The minimum direct gap, ionisation energy and electron affinity of films that contain magnesium

Each of the 8 films that contain magnesium in the table has its minimum direct gap, ionisation energy and electron affinity from a calculation with PBEsol, run in SIESTA 5.4.2. All calculations start from structures that had been relaxed with r2SCAN.

\begin{tabular}{lrrrrr}
\hline
crystal & crystal structure & film & minimum direct gap (eV) & ionisation energy (eV) & electron affinity (eV) \\
\hline
BaMgC2O6(11-20) & R-3m & 10.1 Å & 3.87 & 6.17 & 2.340 \\
Mg5ZnO6(100) & C2/m & 19.0 Å & 3.67 & 4.89 & 1.430 \\
MgH2(001) & rutile & 4.5 Å & 3.33 & 4.83 & 1.911 \\
MgScGaO4(11-20) & R3m & 6.6 Å & 3.30 & 5.73 & 2.426 \\
MgZn4SeS4(11-20) & R3m & 3.9 Å & 3.16 & 5.90 & 2.743 \\
MgZnO2(11-20) & R3m & 6.5 Å & 2.30 & 5.45 & 3.267 \\
MgZn4O5(110) & I4/mmm & 4.3 Å & 1.87 & 4.78 & 3.430 \\
MgPbSeS(11-20) & P-6m2 & 5.9 Å & 0.60 & 4.93 & 4.328 \\
\hline
\end{tabular}

BaMgC2O6(11-20) has the largest minimum direct gap in the table, 3.87 eV, and MgPbSeS(11-20) has the smallest, at 0.60 eV. In general, the minimum direct gap is smaller where the electron affinity is larger, though not in every case. BaMgC2O6(11-20) and Mg5ZnO6(100) go against the tendency. With 2.340 eV against 1.430 eV, the electron affinity of BaMgC2O6(11-20) is larger, while its minimum direct gap, 3.87 eV, is larger than that of Mg5ZnO6(100), 3.67 eV.